Calculation record: band gaps of crystals that contain sulfur

Listed below are 9 crystals that contain sulfur with their band gaps, calculated in VASP at the MS2 level. The geometries had been relaxed with PBE+D3(BJ) before the present calculations. The mean atomic mass follows from the chemical formula and is not a result of the calculations.

\begin{tabular}{lrrr}
\hline
crystal & structure & mean atomic mass (u) & band gap (eV) \\
\hline
HfSeS & Cm & 96.51 & 0.684 \\
Re2Mo2TeSe5S2 & P3m1 & 95.91 & 0.000 \\
TiReTe2S2 & P-6m2 & 92.23 & 0.000 \\
Mo4TeSe5S2 & P3m1 & 80.86 & 0.270 \\
HfSnSeS3 & P3m1 & 78.73 & 0.777 \\
NbPtS4 & C2/m & 69.37 & 0.000 \\
Mo2TeS3 & P3m1 & 69.28 & 0.294 \\
ZrSnSeS3 & P3m1 & 64.18 & 0.706 \\
TiSnSeS3 & P3m1 & 56.95 & 0.207 \\
\hline
\end{tabular}

In this set, the band gap does not follow the mean atomic mass in any clear way. Along TiSnSeS3 0.207 eV, ZrSnSeS3 0.706 eV, HfSnSeS3 0.777 eV, only one element changes, each time to the next heavier member of its group, and the band gap grows with every step. A similar mean atomic mass does not imply a similar band gap: HfSeS has 96.51 u and 0.684 eV, Re2Mo2TeSe5S2 has 95.91 u and 0.000 eV.